# Ionisation energy and minimum direct gap of films that contain gallium

This table gives ionisation energy and minimum direct gap for 8 films that contain gallium. They were computed in GPAW 26.7.0 at the PBE+D3(BJ) level. Before these calculations, all structures had been relaxed with PBE.

| crystal | crystal structure | film | ionisation energy (eV) | minimum direct gap (eV) |
|---|---|---|---|---|
| AlGaO3(100) | C2/m | 11.8 Å | 6.8 | 3.00 |
| Ga2O3(0001) | R-3c | 6.8 Å | 7.1 | 2.96 |
| GaAlP2(11-20) | P3m1 | 7.8 Å | 5.7 | 1.96 |
| Al2GaP3(010) | Cc | 11.7 Å | 5.6 | 1.67 |
| Ga3SbAsP(010) | Cm | 4.1 Å | 5.2 | 1.61 |
| Ga2AsP(100) | Pmn2_1 | 5.9 Å | 5.4 | 1.37 |
| AlGaSbAs(11-20) | P3m1 | 10.6 Å | 4.7 | 0.98 |
| Ga6As5P(010) | Cm | 6.1 Å | 5.1 | 0.77 |

AlGaO3(100) has the largest minimum direct gap, 3.00 eV, while Ga6As5P(010) has the smallest, 0.77 eV. A higher ionisation energy is, as a rule, accompanied by a larger minimum direct gap. Ga2O3(0001) departs from this pattern relative to AlGaO3(100). Its ionisation energy is higher, 7.1 eV against 6.8 eV, while its minimum direct gap is smaller, 2.96 eV against 3.00 eV.